Volume per atom, maximum atomic spin moment and density of states near the Fermi level of crystals that contain magnesium

For 17 crystals that contain magnesium, the table gives volume per atom, maximum atomic spin moment and density of states near the Fermi level as calculated with PBEsol in Quantum ESPRESSO 7.5.

```
crystal     structure  volume per atom (Å³)  max. spin moment of an atom (μB)  DOS within 0.2 eV of the Fermi level (states/eV per atom)
MgMnGe         P4/nmm                 15.76                             2.003                                                       0.55
MgCoPb2O4      P4/mmm                 14.24                             0.592                                                       0.42
Li2MgMnPd4       R-3m                 13.89                             3.800                                                       0.25
Ba2MgReO6       Fm-3m                 12.99                             0.271                                                       0.46
SrMgZrVO6       F-43m                 12.18                             0.665                                                       0.28
Sr2MgReO6        I4/m                 12.14                             0.388                                                       0.41
Mg4VN4          P-43m                 12.10                             0.795                                                       0.33
MgMn2Ni4Si       R-3m                 11.74                             3.192                                                       0.64
Mg2FeF6         Fm-3m                 11.48                             3.519                                                       0.84
Mg2VFeO6       P4/mmm                 10.03                             2.059                                                       0.27
MgFe2O3        I4/mmm                  9.49                             3.407                                                       0.33
MgFeO3            R-3                  9.41                             1.583                                                       0.56
MgCuO2           R-3m                  9.38                             0.618                                                       0.78
MgCoO2           R-3m                  9.16                             2.521                                                       0.65
MgCo3O4          C2/m                  9.16                             2.490                                                       0.72
MgVN2        P6_3/mmc                  8.97                             0.450                                                       0.40
Mg2MnB6          C2/m                  8.72                             2.330                                                       0.33
```

Li2MgMnPd4 has the largest maximum atomic spin moment, 3.800 μB, and Ba2MgReO6 the smallest, 0.271 μB. Here the volume per atom says little about the maximum atomic spin moment. MgFe2O3 and MgFeO3 have nearly the same volume per atom, 9.49 Å³ and 9.41 Å³, but clearly different maximum atomic spin moments, 3.407 μB and 1.583 μB.